Listed below are elastic constant C33, effective hole mass, effective electron mass and Debye temperature of 8 crystals of three elements. Every value was calculated with r2SCAN+rVV10 using the unnamed plane-wave code.

\begin{tabular}{lrrrrr}
\hline
crystal & structure & C33 (GPa) & hole mass (mₑ) & electron mass (mₑ) & elastic Debye temperature (K) \\
\hline
Be3CoO4 & I-42m & 270 & 6.2 & 1.03 & 868 \\
ScInO3 & R-3 & 249 & 1.8 & 0.45 & 537 \\
MgTiO3 & R3c & 288 & 1.9 & 1.86 & 743 \\
NaAgSe & P4/nmm & 72 & 0.3 & 0.11 & 230 \\
MgSiO3 & R3c & 413 & 1.8 & 0.43 & 1023 \\
YSc2N3 & P-3m1 & 415 & 0.4 & 0.22 & 784 \\
Be3CdO4 & I-42m & 213 & 2.2 & 0.39 & 670 \\
WPbSe4 & I4\_1/a & 33 & 0.7 & 3.19 & 118 \\
\hline
\end{tabular}

Looking at the elastic constant C33 alone, the range runs from 33 GPa for WPbSe4 to 415 GPa for YSc2N3. The Debye temperature and the elastic constant C33 tend to rise together: a crystal whose Debye temperature is higher usually has a higher elastic constant C33. Compare Be3CoO4 with MgTiO3: Be3CoO4 has the higher Debye temperature, 868 K against 743 K, and still its elastic constant C33 (270 GPa) is lower than that of MgTiO3 (288 GPa).